For 16 crystals that contain lead, the density and minimum optical phonon frequency were calculated with MACE-MPA-0+D3(BJ) using MACE, and the results are collected in the following table.

| crystal | structure | density (g/cm³) | min. optical phonon at Γ (cm⁻¹) |
|---|---|---|---|
| TiPbSeO2 | P4/mmm | 7.5 | -317 |
| ZrAl2PbO6 | I-42m | 7.1 | -231 |
| ZrTiPb2O6 | P4/mmm | 8.0 | -200 |
| HfTi2Pb3O9 | P4/mmm | 8.9 | -183 |
| PbTiO3 | cubic perovskite | 8.2 | -155 |
| SrAl2PbO6 | I-42m | 6.8 | -134 |
| ScNbPb2O6 | Pmm2 | 7.7 | -96 |
| CsRbPb2I6 | P4/mmm | 4.6 | -34 |
| Ti2SnPb3O9 | Cm | 8.3 | -32 |
| BaHf2PbO6 | Pmm2 | 9.1 | 28 |
| HfTi2Pb3O9 | Cm | 8.7 | 31 |
| BaTi2PbO6 | Amm2 | 6.9 | 34 |
| SnPbO3 | Cmcm | 8.7 | 49 |
| SrSn2PbO6 | Pmm2 | 7.6 | 50 |
| Si2PbN4 | Imma | 7.2 | 80 |
| Si5PbN8 | R-3m | 5.8 | 134 |

The density ranges from 4.6 g/cm³ for CsRbPb2I6 to 9.1 g/cm³ for BaHf2PbO6. Within this set, the minimum optical phonon frequency of a crystal gives little indication of its density. Averaged over the 13 crystals that contain oxygen, the density is 8.0 g/cm³, compared with 5.9 g/cm³ for the others. It is worth reading the phonon table with one convention in mind. Imaginary frequencies are listed as negative numbers, and a structure that has one is not stable in this form.